Each of the 8 bismuth-doped crystals that contain carbon in this table has its substitution energy, change in volume per atom and distance to the site's neighbours from a MACE-MPA-0 calculation run in MACE.

| crystal | crystal structure | defect | substitution energy (eV) | change in volume (%) | mean distance to neighbours (Å) |
|---|---|---|---|---|---|
| Si6GeC5 | Cm | Bi-doped, cell of 48 atoms | 2.88 | 1.665 | 2.512 |
| Si5SnC6 | Cm | Bi-doped, cell of 48 atoms | 2.25 | 0.997 | 2.229 |
| Sn5C3 | P-43m | Bi-doped, cell of 32 atoms | 0.78 | 0.400 | 2.754 |
| Ca3TeC | Pm-3m | Bi-doped, cell of 35 atoms | 0.32 | 0.006 | 3.531 |
| Ti3NbCN3 | R3m | Bi-doped, cell of 32 atoms | 8.42 | 4.824 | 2.332 |
| Nb2VCN2 | P-6m2 | Bi-doped, cell of 24 atoms | 5.52 | 6.405 | 2.343 |
| SnGeSiC | R3m | Bi-doped, cell of 28 atoms | 0.87 | 1.200 | 2.450 |
| TiSiC2 | P3m1 | Bi-doped, cell of 36 atoms | 3.50 | 1.955 | 2.249 |

Across the table, changes in volume per atom run from 0.006 % for Bi-doped Ca3TeC to 6.405 % for Bi-doped Nb2VCN2. As a rule, though not without exceptions, the substitution energy is higher where the change in volume per atom is larger.

Bi-doped Nb2VCN2 and Bi-doped Ti3NbCN3 do not fit the pattern. The change in volume per atom of Bi-doped Nb2VCN2, 6.405 %, is larger than that of Bi-doped Ti3NbCN3, 4.824 %, but its substitution energy is lower: 5.52 eV versus 8.42 eV. Splitting the table helps: the 3 entries that contain tin average 0.866 % in change in volume per atom, the remaining ones 2.971 %. All defects here carry no charge. Their energies assume that atoms are exchanged with the pure elements.